### Table of band gap, electron affinity and ionisation energy for films with (100) faces that contain bismuth

Calculations with HSE06@PBE in GPAW give the band gap, electron affinity and ionisation energy for each of the 6 films with (100) faces that contain bismuth in the table. The structures used here come from an earlier relaxation with r2SCAN.

```
crystal	crystal structure	film	band gap (eV)	electron affinity (eV)	ionisation energy (eV)
BiPO4(100)	Cmcm	10.5 Å	4.70	3.732	8.43
Na3BiO4(100)	I-42m	13.1 Å	2.35	4.801	7.15
CdBiS2Br(100)	C2/m	6.6 Å	1.78	3.902	5.69
KMgBi(100)	P4/nmm	9.7 Å	0.99	2.709	3.70
Ca4Bi2O(100)	I4/mmm	9.4 Å	0.65	2.623	3.27
CaZnBiF(100)	P4/nmm	8.4 Å	0.55	2.370	2.92
```

Of the crystals in the table, Na3BiO4(100) has the largest electron affinity (4.801 eV) and CaZnBiF(100) has the smallest electron affinity (2.370 eV). The band gap mostly follows the electron affinity: crystals with a larger electron affinity generally show a larger band gap. An exception can be seen in Na3BiO4(100) and BiPO4(100). With an electron affinity of 4.801 eV against 3.732 eV, Na3BiO4(100) has the larger electron affinity, and still its band gap is smaller: 2.35 eV against 4.70 eV for BiPO4(100).